The table below lists the maximum atomic spin moment, defect formation energy and gap between filled and empty levels of 10 point defects in crystals that contain silicon, as calculated with r2SCAN in GPAW.

| crystal | crystal structure | defect | max. spin moment of an atom (μB) | defect formation energy (eV) | gap between filled and empty levels (eV) |
|---|---|---|---|---|---|
| Si3GeO8 | C2 | F interstitial, cell of 25 atoms | 0.44 | 0.408 | 1.428 |
| SiP | – | Si-on-P antisite (site 1 of 3), sheet, cell of 36 atoms | 0.25 | 2.391 | 1.012 |
| Al2SiO5 | P-1 | Al-on-Si antisite (site 1 of 2), cell of 32 atoms | 0.21 | 2.456 | 0.000 |
| BeSiAs2 | I-42d | As vacancy, cell of 31 atoms | 0.13 | 3.371 | 0.145 |
| Si3N4 | I-43d | N vacancy, cell of 27 atoms | 0.11 | 3.811 | 0.000 |
| SiC | wurtzite | Si vacancy, cell of 35 atoms | 0.23 | 7.258 | 0.000 |
| Ti2Si3C5 | P3m1 | Si vacancy (site 1 of 3), cell of 29 atoms | 0.21 | 7.274 | 0.000 |
| Si5SnC6 | Cm | Si vacancy (site 1 of 5), cell of 35 atoms | 0.25 | 7.434 | 0.025 |
| Si3Ge3N8 | P-6 | N-on-Ge antisite, cell of 28 atoms | 0.25 | 7.812 | 0.784 |
| SnSiO4 | Pc | Sn vacancy, cell of 23 atoms | 0.37 | 10.139 | 0.351 |

Crystals with a larger maximum atomic spin moment tend, on the whole, to have a larger gap between filled and empty levels as well. The tendency does not hold for the Si vacancy in SiC and the As vacancy in BeSiAs2. With a maximum atomic spin moment of 0.23 μB, the Si vacancy in SiC exceeds the As vacancy in BeSiAs2 (0.13 μB) in this respect, but its gap between filled and empty levels of 0.000 eV is smaller than that of the As vacancy in BeSiAs2, which is 0.145 eV. For the subset of 3 crystals that contain oxygen, the average maximum atomic spin moment amounts to 0.34 μB, whereas the other crystals give an average of 0.20 μB. Only neutral defects are treated, and the energies assume that atoms are exchanged with the pure elements.